**Band gaps of crystals that contain indium**

For 8 crystals that contain indium we calculated the band gaps with PBEsol0, using VASP. The results are collected in the table below. Structural relaxation was done separately, with LDA, ahead of the calculations reported here. The mean atomic mass follows from the formula, so it does not depend on the method used.

```
crystal,mean atomic mass (u),band gap (eV)
YScIn2N4 (P2/m),52.44,3.74
AlGa2InS6 (R3),47.36,2.77
CsRbIn2Br3F3 (R3m),74.47,3.88
InAs (wurtzite),94.87,1.17
Rb2In2Br3F3 (R3m),69.73,3.82
Y6ScInN8 (C2/m),50.33,2.00
ScAl2InN4 (P3m1),33.72,3.49
Cs2In2Br3F3 (R3m),79.22,3.92
```

No clear trend links band gap to mean atomic mass in this set of crystals.